The following table gives calculated band gaps for 9 crystals of space group P3m1. The calculations used WC and were carried out in Elk 10.4.9. Before these calculations, all structures had been relaxed with PBE. Unlike the other columns, the mean atomic mass needs no calculation, since the formula alone determines it.

| crystal | mean atomic mass (u) | band gap (eV) |
|---|---|---|
| Hg2TeSe | 152 | 0.00 |
| GaInAs2 | 84 | 0.00 |
| Al2GaSbAs2 | 66 | 0.00 |
| AlIn2Sb2P | 89 | 0.00 |
| Zn2TeSe | 84 | 0.32 |
| Si3Ge | 39 | 0.34 |
| Ga2AsP | 61 | 0.60 |
| MgZnO2 | 30 | 1.64 |
| ScAlN2 | 25 | 3.07 |

Sorting by band gap and by mean atomic mass gives broadly opposite orders, since crystals with a larger band gap tend to have a lower mean atomic mass. When Zn2TeSe and Al2GaSbAs2 are compared, the tendency is reversed: Zn2TeSe has the larger band gap, 0.32 eV against 0.00 eV, yet its mean atomic mass is higher, 84 u against 66 u.